## Distance to the site's neighbours, change in volume per atom and maximum gap near the Fermi level in a set of point defects in crystals that contain tin

Listed below are 10 point defects in crystals that contain tin together with their distance to the site's neighbours, change in volume per atom and maximum gap near the Fermi level, each obtained from a PBE+D3(BJ) calculation in VASP.

| crystal | crystal structure | defect | mean distance to neighbours (Å) | change in volume (%) | max. gap near the Fermi level (eV) |
|---|---|---|---|---|---|
| SnO | Pmn2_1 | 12.5% F, −0.5% biaxial strain in the (010) plane | 2.38 | -0.5 | 1.1 |
| Sn2SeS3 | P2/m | Cl-doped, cell of 24 atoms | 2.76 | 0.6 | 1.0 |
| SnS2 | P6_3mc | Se-doped, cell of 24 atoms | 2.69 | 1.0 | 1.0 |
| ZrHfSnS6 | P3m1 | Se-doped, cell of 36 atoms | 2.68 | 0.7 | 0.8 |
| Sn3Se2S4 | P-3m1 | 12.5% I | 3.03 | 2.6 | 0.7 |
| TiSnS4 | P-3m1 | Cl-doped, cell of 24 atoms | 2.58 | 0.5 | 0.5 |
| Sn3Se5S | P3m1 | Cl-doped, cell of 36 atoms | 2.81 | 0.6 | 0.4 |
| ZrSnSe2S2 | P3m1 | In-doped, cell of 24 atoms | 2.68 | -0.4 | 0.3 |
| PtSnSeS3 | Pm | Ti-doped, cell of 24 atoms | 2.49 | -2.2 | 0.2 |
| ZrSnS4 | P-3m1 | 25% Nb | 2.52 | -2.0 | 0.2 |

Crystals with a larger change in volume per atom tend, on the whole, to have a larger distance to the site's neighbours as well. An exception is Se-doped SnS2 compared with Cl-doped Sn3Se5S: although the change in volume per atom of Se-doped SnS2 is larger (1.0 % against 0.6 %), its distance to the site's neighbours is smaller (2.69 Å against 2.81 Å). Averaged over the 5 crystals that contain selenium, the distance to the site's neighbours is 2.75 Å. For the remaining crystals the average is 2.57 Å. At 3.03 Å, the distance to the site's neighbours of Sn3Se2S4 with 12.5% I exceeds that of every other entry, and at 2.38 Å, the distance to the site's neighbours of SnO with 12.5% F is below all the rest.